For 13 crystals that contain selenium we calculated the band gap and volume per atom with PBE, using VASP 6.6.1, and the results are collected in the following table.

```
crystal              band gap (eV)  volume per atom (Å³)
Fe3Se2S (P-3m1)               0.00                14.949
CoPd3Te2SeS (P3m1)            0.00                18.930
ZnFe2Se4 (spinel)             0.00                19.162
NiMo6Se8 (R-3)                0.00                20.082
KNi2Se2 (I4/mmm)              0.00                20.571
Lu3ZrSe4 (Pm-3m)              0.00                22.046
Mg4Te2SeS (P4mm)              0.97                23.274
In4SeS5 (C2)                  0.00                23.542
MgZnCd2Se2S2 (Fmm2)           1.26                25.523
Mg3Zn2CdSe6 (P3m1)            1.22                26.261
ZrHfSe4 (Cmmm)                0.00                26.639
Sr4Se3S (Pm-3m)               2.29                30.437
Ba3PbSe4 (Pm-3m)              1.63                35.284
```

The largest volume per atom belongs to Ba3PbSe4 (35.284 Å³). The smallest volume per atom belongs to Fe3Se2S (14.949 Å³). As a rule of thumb for this table, the volume per atom is larger in crystals whose band gap is larger. Not every pair fits. Mg4Te2SeS has a band gap of 0.97 eV and ZrHfSe4 one of 0.00 eV, so the band gap of Mg4Te2SeS is larger, but the volume per atom of Mg4Te2SeS is smaller: 23.274 Å³, compared with 26.639 Å³ for ZrHfSe4.